Calculated band gap and mean nearest-neighbour distance of films that contain nitrogen

We calculated the band gap and mean nearest-neighbour distance of 14 films that contain nitrogen with PBEsol, using GPAW, and collected the results in the table below.

```
crystal         crystal structure    film  band gap (eV)  mean nearest-neighbour distance (Å)
TaMoN2(10-10)               P-3m1   5.0 Å          0.000                                 2.11
NaNO2(100)                   Imm2   8.9 Å          2.238                                 1.55
BN(11-20)                wurtzite   5.1 Å          3.861                                 1.46
YInN2(001)               I4_1/amd   4.6 Å          0.000                                 2.25
TaWN2(11-20)                P-6m2   5.8 Å          0.000                                 2.08
Sc2AlN3(001)                 Immm   4.6 Å          0.000                                 2.08
HfN(001)                rock salt   6.7 Å          0.000                                 2.19
Zr2HfN3(10-10)              P-3m1   8.3 Å          0.000                                 2.14
InAlN2(010)                Pna2_1  10.0 Å          1.285                                 1.92
AlNO4(100)                   P2_1   7.8 Å          2.241                                 1.41
SiGeN2O(100)                 P2_1  14.4 Å          2.948                                 1.70
Nb2CN(10-10)                P-3m1   7.8 Å          0.000                                 2.14
CsCNO(100)                   Pnma   3.9 Å          4.558                                 1.64
TiNbN2(001)              I4_1/amd   6.4 Å          0.000                                 2.07
```

By mean nearest-neighbour distance, YInN2(001) comes out on top with 2.25 Å and AlNO4(100) at the bottom with 1.41 Å. The mean nearest-neighbour distance mostly goes down as the band gap goes up. CsCNO(100) and AlNO4(100) are an exception. CsCNO(100) has a larger band gap than AlNO4(100) (4.558 eV and 2.241 eV), but a larger mean nearest-neighbour distance (1.64 Å and 1.41 Å).